Computed band gap, ionisation energy and electron affinity for a set of films that contain magnesium

In the table, 7 films that contain magnesium are listed together with their band gap, ionisation energy and electron affinity, obtained from WC calculations performed in SIESTA. The geometries were taken from an earlier relaxation with r2SCAN.

```
crystal          crystal structure    film  band gap (eV)  ionisation energy (eV)  electron affinity (eV)
MgCd2S3(100)                Pmn2_1   6.1 Å           2.37                    6.01                    3.64
Mg2SnS3(10-10)               P-3m1  16.4 Å           1.03                    3.95                    2.91
MgZnO2(010)                 Pmc2_1   5.6 Å           2.29                    5.33                    3.04
Mg4ZnO5(100)                  C2/m   4.3 Å           0.50                    4.13                    3.62
MgZn4Te5(11-20)                R3m   8.7 Å           2.13                    5.38                    3.25
MgTi2O5(001)                  Cmcm  15.0 Å           2.20                    5.92                    3.72
MgHgTe2(11-20)                 R3m   9.2 Å           1.54                    5.43                    3.89
```

The smallest electron affinity was calculated for Mg2SnS3(10-10), 2.91 eV, whereas MgHgTe2(11-20) reaches the largest electron affinity in the set, 3.89 eV. The ionisation energies roughly follow the electron affinities, with the higher ionisation energies found mostly among the crystals of larger electron affinity. Compare MgHgTe2(11-20) and MgCd2S3(100): the electron affinity is larger for MgHgTe2(11-20) (3.89 eV against 3.64 eV), whereas the ionisation energy of MgHgTe2(11-20) is lower (5.43 eV against 6.01 eV). This does not follow the tendency. For MgCd2S3(100) and Mg4ZnO5(100), the electron affinities agree closely (3.64 eV and 3.62 eV), while the ionisation energy is 6.01 eV for the first and 4.13 eV for the second.